### Point defects in crystals that contain boron: gap between filled and empty levels and maximum atomic spin moment

Calculated gap between filled and empty levels and maximum atomic spin moment of 6 point defects in crystals that contain boron (HSE06, VASP 6.6.1). Structures were relaxed beforehand with PBE.

| crystal | crystal structure | defect | gap between filled and empty levels (eV) | max. spin moment of an atom (μB) |
|---|---|---|---|---|
| YFe3B4O12 | R32 | 8.33% N | 1.81 | 4.29 |
| BN | I-4m2 | B vacancy, −2% biaxial strain in the (001) plane, cell of 31 atoms | 1.66 | 0.48 |
| B2AsN | P-4m2 | N vacancy, cell of 31 atoms | 0.00 | 0.09 |
| YScB2O6 | R-3 | Y vacancy, cell of 39 atoms | 0.00 | 0.34 |
| Na3BN2 | P2_1/c | Hg-doped, cell of 24 atoms | 1.34 | 0.43 |
| AlB2P3 | Cmc2_1 | B vacancy, cell of 71 atoms | 0.00 | 0.21 |

Maximum atomic spin moment and gap between filled and empty levels tend to rise together.